Each row is one of 20 chromium-doped crystals, and the columns give its gap between filled and empty levels, substitution energy and distance to the site's neighbours as calculated with PBEsol using the unnamed plane-wave code.

| crystal | crystal structure | defect | gap between filled and empty levels (eV) | substitution energy (eV) | mean distance to neighbours (Å) |
|---|---|---|---|---|---|
| WMoTe4 | – | Cr-doped, sheet, cell of 36 atoms | 0.93 | 0.08 | 2.622 |
| MnGa2Se4 | I-4 | Cr-doped, cell of 35 atoms | 0.05 | 0.87 | 2.465 |
| Si | diamond | Cr-doped, cell of 54 atoms | 0.20 | 2.74 | 2.375 |
| CdS | zinc blende | Cr-doped, cell of 32 atoms | 0.00 | 1.39 | 2.352 |
| ZnS | P6_3mc | Cr-doped, cell of 32 atoms | 0.00 | 1.67 | 2.339 |
| Cu2ZnSnS4 | I-42m | Cr-doped, cell of 40 atoms | 0.00 | 1.29 | 2.316 |
| CaF2 | fluorite | Cr-doped, cell of 24 atoms | 0.89 | 6.23 | 2.299 |
| ZnSnP2 | I-42d | Cr-doped, cell of 32 atoms | 0.32 | 1.12 | 2.280 |
| Hf3N4 | I-43d | Cr-doped, cell of 28 atoms | 0.00 | 4.53 | 2.272 |
| MgO | rock salt | Cr-doped, cell of 54 atoms | 0.49 | 3.72 | 2.146 |
| BiFeO3 | R3c | Cr-doped, cell of 40 atoms | 0.67 | -0.35 | 2.061 |
| InGaZnO4 | R3m | Cr-doped, cell of 28 atoms | 0.34 | -0.36 | 2.031 |
| GeNi2O4 | spinel | Cr-doped, cell of 28 atoms | 0.00 | -1.95 | 1.995 |
| TiNiO3 | R-3 | Cr-doped, cell of 40 atoms | 0.00 | -2.28 | 1.983 |
| MgMn4O6 | P-1 | Cr-doped, cell of 33 atoms | 0.39 | -0.25 | 1.966 |
| NiMoO4 | P2/c | Cr-doped, cell of 24 atoms | 0.00 | -2.70 | 1.951 |
| SiC | P6_3mc | Cr-doped, cell of 48 atoms | 0.68 | 2.86 | 1.936 |
| PbTiO3 | P4mm | Cr-doped, cell of 40 atoms | 0.00 | 4.20 | 1.889 |
| Ta2O5 | Cmmm | Cr-doped, cell of 28 atoms | 0.86 | 4.70 | 1.877 |
| SiO2 | P4_2/mnm | Cr-doped, cell of 48 atoms | 0.08 | 3.11 | 1.866 |

There is no clear tendency between gap between filled and empty levels and substitution energy among these crystals. Take the 3 crystals that contain sulfur. Their mean gap between filled and empty levels is 0.00 eV, against 0.35 eV for the others.

These are neutral defects, and their energies refer to exchange of atoms with the pure elements.